### Results: maximum atomic spin moment and maximum gap near the Fermi level of point defects in crystals that contain caesium

Listed below are 7 point defects in crystals that contain caesium and their maximum atomic spin moment and maximum gap near the Fermi level, each computed in SIESTA 5.4.2 with PBEsol.

| crystal | crystal structure | defect | max. spin moment of an atom (μB) | max. gap near the Fermi level (eV) |
|---|---|---|---|---|
| Cs2PtH6 | Fm-3m | Fe-doped, cell of 36 atoms | 2.083 | 1.942 |
| CsAs4F13 | I-4 | F vacancy (site 2 of 4), cell of 35 atoms | 0.796 | 2.470 |
| Cs2YAgBr6 | Fm-3m | H interstitial, cell of 31 atoms | 0.644 | 2.084 |
| Cs2PtIBr3 | Amm2 | Se-doped, cell of 28 atoms | 0.615 | 1.145 |
| CsI3 | Pnma | S-doped, cell of 32 atoms | 0.315 | 1.193 |
| CsMo3S3 | P6_3/m | Sb-doped, cell of 28 atoms | 0.188 | 0.490 |
| CsRbNaScF6 | F-43m | Na vacancy, cell of 39 atoms | 0.075 | 7.123 |

The maximum gaps near the Fermi level range from 0.490 eV for Sb-doped CsMo3S3 to 7.123 eV for the Na vacancy in CsRbNaScF6. When the maximum atomic spin moment is compared with the maximum gap near the Fermi level across the table, no systematic trend emerges.